We consider 6 single layers. Their electron affinity and ionisation energy were calculated at the WC level with Quantum ESPRESSO 7.5 and are listed in the table. Prior to these calculations, the structures were relaxed with r2SCAN.

| crystal | electron affinity (eV) | ionisation energy (eV) |
|---|---|---|
| WMoTe3S | 3.9 | 4.9 |
| BiSbTe3 | 4.5 | 5.2 |
| BiSb3Te3Se3 | 4.7 | 5.2 |
| BiSbSe3 | 5.1 | 5.7 |
| CoBr2 | 5.7 | 5.8 |
| ZnBr2 | 3.6 | 7.0 |

Among these crystals, ZnBr2 has the highest ionisation energy, 7.0 eV, and WMoTe3S the lowest, 4.9 eV. No systematic connection between the electron affinity and the ionisation energy is apparent in these results.